# The density and Fermi velocity of crystals of space group Cmcm

The table below collects the density and Fermi velocity of 6 crystals of space group Cmcm, all of which were calculated with PBE in VASP 6.6.1. Measured volumes are, as a rule, slightly smaller than those from PBE, and measured densities accordingly slightly higher.

```
crystal  density (g/cm³)  mean Fermi velocity (×10⁵ m/s)
ScSi                3.34                           4.220
BaGe                5.15                           3.610
ZrSi                5.59                           4.789
SrBi                6.51                           4.016
Cu                  8.37                          10.024
Au                 18.15                          12.614
```

Within this set, Au has the highest density, at 18.15 g/cm³, whereas ScSi has the lowest density, at 3.34 g/cm³. The density and the Fermi velocity broadly move together in this set, so that crystals with a higher density mostly show a higher Fermi velocity as well. An exception can be seen in BaGe compared with ScSi, since BaGe has a higher density (5.15 g/cm³ as opposed to 3.34 g/cm³) but a lower Fermi velocity (3.610 ×10⁵ m/s as opposed to 4.220 ×10⁵ m/s).